# Distance to the site's neighbours and maximum atomic spin moment of rhenium-doped crystals

This entry gives distance to the site's neighbours and maximum atomic spin moment for 6 rhenium-doped crystals. The values come from rVV10 calculations in the unnamed plane-wave code.

\begin{tabular}{lrrrr}
\hline
crystal & crystal structure & defect & mean distance to neighbours (Å) & max. spin moment of an atom (μB) \\
\hline
PtSe2 & CdI2 type & Re-doped, cell of 27 atoms & 2.565 & 1.53 \\
GeSe & Pnma & Re-doped, cell of 32 atoms & 2.539 & 0.77 \\
HfSe2 & CdI2 type & Re-doped, cell of 54 atoms & 2.625 & 1.86 \\
Sb2Te3 & R-3m & Re-doped, cell of 35 atoms & 2.777 & 1.08 \\
HfS2 & CdI2 type & Re-doped, cell of 27 atoms & 2.483 & 1.75 \\
InSe & P-6m2 & Re-doped, cell of 32 atoms & 2.757 & 2.21 \\
\hline
\end{tabular}

Distance to the site's neighbours says little about maximum atomic spin moment in this set. No clear pattern shows. Maximum atomic spin moment ranges from 0.77 μB for Re-doped GeSe to 2.21 μB for Re-doped InSe.